**The maximum gap near the Fermi level and change in volume per atom of point defects in crystals that contain germanium**

The table below lists the maximum gap near the Fermi level and change in volume per atom of 9 point defects in crystals that contain germanium, which we calculate with r2SCAN in VASP.

| crystal | crystal structure | defect | max. gap near the Fermi level (eV) | change in volume (%) |
|---|---|---|---|---|
| SiGe | zinc blende | B-doped, cell of 32 atoms | 0.71 | -2.580 |
| SiGe4SnN8 | I-4 | In-doped, cell of 28 atoms | 1.22 | 3.163 |
| SiGe5N8 | Pm | 10% Ce | 1.68 | 4.697 |
| MgGeP2 | I-42d | Al-doped, cell of 32 atoms | 1.75 | 0.194 |
| Li2GePbS4 | I-42m | Ga-doped, cell of 32 atoms | 2.56 | 0.195 |
| SiGe2SnO8 | C2/m | Al-doped, cell of 48 atoms | 3.01 | -1.748 |
| K2Ge2Pb2O7 | P-3 | Cs-doped, cell of 39 atoms | 3.53 | 2.097 |
| Zr3GeO8 | I-42m | Lu-doped, cell of 24 atoms | 4.44 | 1.675 |
| ZrGeO4 | I4_1/a | Si-doped, cell of 24 atoms | 4.55 | -1.460 |

Across the table, the maximum gap near the Fermi level gives no clear indication of the change in volume per atom. The change in volume per atom is largest for SiGe5N8 with 10% Ce, at 4.697 %, and smallest for B-doped SiGe, at -2.580 %.